# A table of maximum atomic spin moments for crystals of space group F-43m

We calculated the maximum atomic spin moments for 6 crystals of space group F-43m, using revPBE in Quantum ESPRESSO, and collected the results in the table that follows. The starting point is a set of structures relaxed with PBE, a different method from the one behind these results. The mean atomic mass isn't a result of the calculations. It follows directly from the formula.

```json
[
  {"crystal": "CaNbFePbO6", "mean atomic mass (u)": 49.2, "max. spin moment of an atom (μB)": 1.9},
  {"crystal": "MgV4O8", "mean atomic mass (u)": 27.4, "max. spin moment of an atom (μB)": 1.1},
  {"crystal": "MgMn4O8", "mean atomic mass (u)": 28.6, "max. spin moment of an atom (μB)": 2.1},
  {"crystal": "SrCaNbFeO6", "mean atomic mass (u)": 37.2, "max. spin moment of an atom (μB)": 0.9},
  {"crystal": "BaCaNbFeO6", "mean atomic mass (u)": 42.2, "max. spin moment of an atom (μB)": 3.8},
  {"crystal": "MgCr4O8", "mean atomic mass (u)": 27.7, "max. spin moment of an atom (μB)": 2.1}
]
```

Sorting by maximum atomic spin moment leaves the mean atomic masses scattered, so for this set there is no clear link between them.